I ran PBEsol calculations in the unnamed code for 13 point defects in crystals that contain nitrogen, and the table gives the resulting maximum gap near the Fermi level and distance to the site's neighbours.

| crystal | crystal structure | defect | max. gap near the Fermi level (eV) | mean distance to neighbours (Å) |
|---|---|---|---|---|
| Y2ScInN4 | C2/m | Sn-doped, cell of 32 atoms | 0.85 | 2.29 |
| Al3InN4 | P3m1 | Si-doped, cell of 32 atoms | 1.17 | 1.80 |
| YSc4InN6 | Cm | Hf-doped, cell of 24 atoms | 0.58 | 2.23 |
| Ge3N4 | P6_3/m | 6.25% O | 1.50 | 1.92 |
| HfNF | half-Heusler | Zr-doped, cell of 48 atoms | 3.71 | 2.23 |
| SiGeSnN4 | Pm | 12.5% C | 0.48 | 1.91 |
| AlN | wurtzite | 6.25% O | 3.72 | 1.96 |
| NaLiAsPN4 | I-4 | S-doped, cell of 32 atoms | 1.60 | 2.16 |
| NbN | I4_1md | Hf-doped, cell of 36 atoms | 0.27 | 2.25 |
| GaN | zinc blende | Ag-doped, cell of 32 atoms | 0.99 | 2.16 |
| Y3Al2GaIn2N8 | Cm | Zr-doped, cell of 32 atoms | 1.04 | 2.24 |
| MgCN2 | P6_3/mmc | Au-doped, cell of 72 atoms | 1.79 | 2.35 |
| SiN2 | Pa-3 | Na-doped, cell of 48 atoms | 4.55 | 2.12 |

The smallest maximum gap near the Fermi level belonged to Hf-doped NbN (0.27 eV) and the largest maximum gap near the Fermi level to Na-doped SiN2 (4.55 eV). Plotting the maximum gap near the Fermi level against the distance to the site's neighbours for these crystals gave no clear pattern.